# Calculation results for crystals of space group P2/m that contain sulfur, density, volume per atom and lattice parameter b

MACE was used with MACE-MPA-0 to calculate the density, volume per atom and lattice parameter b of 19 crystals of space group P2/m that contain sulfur. The table gives the results. The mean atomic mass comes from the formula alone. No calculation is needed for it.

| crystal | density (g/cm³) | volume per atom (Å³) | mean atomic mass (u) | b (Å) |
|---|---|---|---|---|
| PdPtS2 | 7.9 | 19.19 | 91.4 | 3.51 |
| Cd2Sn4Se3S3 | 5.7 | 25.12 | 86.1 | 4.14 |
| CrAgWS4 | 5.2 | 21.51 | 67.4 | 3.34 |
| TaNbS5 | 3.9 | 26.51 | 62.0 | 3.97 |
| La4S3O3 | 5.3 | 21.84 | 70.0 | 3.94 |
| NaCr2S4 | 3.0 | 20.09 | 36.5 | 3.50 |
| NaV2S4 | 3.1 | 19.10 | 36.2 | 3.33 |
| ScCdS2Cl | 3.5 | 24.60 | 51.4 | 3.68 |
| Mg6SO5 | 3.3 | 10.89 | 21.5 | 3.14 |
| Mg3Sn3Se2S4 | 4.2 | 23.35 | 59.6 | 3.97 |
| Pb6SeS5 | 7.4 | 27.75 | 123.5 | 4.28 |
| NiCuSe2S2 | 5.4 | 17.59 | 57.4 | 3.69 |
| Cr2CuS4 | 4.1 | 17.00 | 42.3 | 3.52 |
| NaCrWS4 | 4.5 | 20.20 | 55.3 | 3.41 |
| InCdS2Cl | 4.3 | 25.13 | 65.4 | 3.71 |
| MgPb7S8 | 6.9 | 26.17 | 108.2 | 4.18 |
| Pb4TeSeSO | 7.9 | 28.31 | 135.4 | 4.30 |
| ScInSeS2 | 4.3 | 23.40 | 60.6 | 3.69 |
| AlCuSO | 4.3 | 13.49 | 34.6 | 3.15 |

Pb4TeSeSO has the largest lattice parameter b in the table, at 4.30 Å. Mg6SO5 has the smallest, at 3.14 Å. Crystals with a larger lattice parameter b mostly have a larger volume per atom as well. NiCuSe2S2 is an exception. Its lattice parameter b is larger than that of CrAgWS4, 3.69 Å against 3.34 Å. Yet its volume per atom is smaller, 17.59 Å³ against 21.51 Å³. La4S3O3 and ScCdS2Cl form another exception. La4S3O3 has the larger lattice parameter b, 3.94 Å against 3.68 Å. Its volume per atom is nonetheless smaller, 21.84 Å³ against 24.60 Å³. 3 crystals in the table contain lead. Their mean lattice parameter b is 4.25 Å. The others average 3.61 Å. Whether all of these crystals can be made is not shown by such calculations. Some have never been more than hypothetical.